Listed below are 10 films with (11-20) faces with their electron affinity, mean nearest-neighbour distance, ionisation energy and minimum direct gap. These are calculated values, obtained with PBEsol in VASP 6.6.1.

| crystal | crystal structure | film | electron affinity (eV) | mean nearest-neighbour distance (Å) | ionisation energy (eV) | minimum direct gap (eV) |
|---|---|---|---|---|---|---|
| SrCaAl4Si4(11-20) | – | 8 Å, Ca at the surface | 3.58 | 2.591 | 4.03 | 0.941 |
| Sr2SO(11-20) | R-3m | 3.9 Å | 1.86 | 2.431 | 4.27 | 2.425 |
| GaN(11-20) | R-3m | 6.3 Å | 3.69 | 1.668 | 4.30 | 0.609 |
| CaZn2P2(11-20) | P-3m1 | 4.0 Å | 2.95 | 2.434 | 4.61 | 1.711 |
| NaBeAs(11-20) | P6_3/mmc | 7.6 Å | 3.05 | 2.357 | 4.65 | 1.599 |
| In3SbAsP(11-20) | P3m1 | 6.5 Å | 4.55 | 2.618 | 4.92 | 0.562 |
| MgPbSeS(11-20) | P-6m2 | 9.9 Å | 4.11 | 2.667 | 5.07 | 0.963 |
| InAlN2(11-20) | R3m | 8.3 Å | 4.35 | 1.915 | 5.18 | 0.872 |
| MgHgTeSe(11-20) | R3m | 11.1 Å | 4.38 | 2.654 | 5.38 | 0.998 |
| MgCdS2(11-20) | R3m | 8.1 Å | 3.91 | 2.417 | 6.30 | 2.391 |

Of the crystals in the table, In3SbAsP(11-20) has the largest electron affinity, at 4.55 eV, and Sr2SO(11-20) has the smallest electron affinity, at 1.86 eV. The electron affinity and the ionisation energy tend to rise together: crystals with a larger electron affinity mostly show a higher ionisation energy. For In3SbAsP(11-20) and MgCdS2(11-20) the tendency is reversed. The electron affinity is 4.55 eV for In3SbAsP(11-20) and 3.91 eV for MgCdS2(11-20), while the ionisation energy is 4.92 eV and 6.30 eV, so that the ionisation energy of In3SbAsP(11-20) is lower despite its larger electron affinity. A further exception concerns SrCaAl4Si4(11-20) and CaZn2P2(11-20): SrCaAl4Si4(11-20) has the larger electron affinity of the two (3.58 eV against 2.95 eV), yet its ionisation energy is lower than that of CaZn2P2(11-20) (4.03 eV against 4.61 eV).